A table of gap between filled and empty levels and maximum shift of a host atom for point defects in crystals that contain tellurium

What we had here were 14 point defects in crystals that contain tellurium, and for each of them we calculated the gap between filled and empty levels and maximum shift of a host atom with r2SCAN, using VASP 6.6.1.

| crystal | crystal structure | defect | gap between filled and empty levels (eV) | max. shift of a host atom (Å) |
|---|---|---|---|---|
| Zn2TeSe | R3m | Se vacancy, cell of 27 atoms | 1.5 | 0.85 |
| Mg4TeSe2S | Cm | Li interstitial, cell of 33 atoms | 0.0 | 0.18 |
| Mg2ZnCd2Te5 | Cm | Zn-on-Cd antisite (site 1 of 2), cell of 30 atoms | 1.9 | 0.16 |
| Ge2TeSe | P3m1 | Ge vacancy (site 6 of 6), cell of 35 atoms | 0.0 | 0.19 |
| CsRbTeSe4 | Cm | Te-on-Se antisite (site 1 of 2), cell of 28 atoms | 1.2 | 0.14 |
| ZnCdTe2 | P3m1 | Zn vacancy, cell of 35 atoms | 0.0 | 0.31 |
| PtTe2 | Pa-3 | Te interstitial, cell of 25 atoms | 0.0 | 2.16 |
| Ge6TeSe5 | Cm | He interstitial, cell of 37 atoms | 0.6 | 0.41 |
| ZnTe | zinc blende | Te-on-Zn antisite, cell of 32 atoms | 1.2 | 0.42 |
| Zn5Te4Se | Cm | Te vacancy (site 2 of 4), cell of 29 atoms | 1.4 | 1.12 |
| Ge4SnTe3Se2 | Cm | Ge-on-Se antisite (site 2 of 2), cell of 30 atoms | 0.0 | 0.24 |
| CdHgTeSe | Pmm2 | Te-on-Hg antisite, cell of 32 atoms | 0.3 | 0.45 |
| Ge4Te3S | Pm | Te-on-Ge antisite (site 4 of 4), cell of 32 atoms | 0.0 | 0.59 |
| PbTe | rock salt | Pb-on-Te antisite, cell of 32 atoms | 0.0 | 0.02 |

Of all the crystals, the Te interstitial in PtTe2 had the largest maximum shift of a host atom, 2.16 Å, and the Pb-on-Te antisite in PbTe had the smallest maximum shift of a host atom, 0.02 Å. Between gap between filled and empty levels and maximum shift of a host atom we found no clear relation in this table.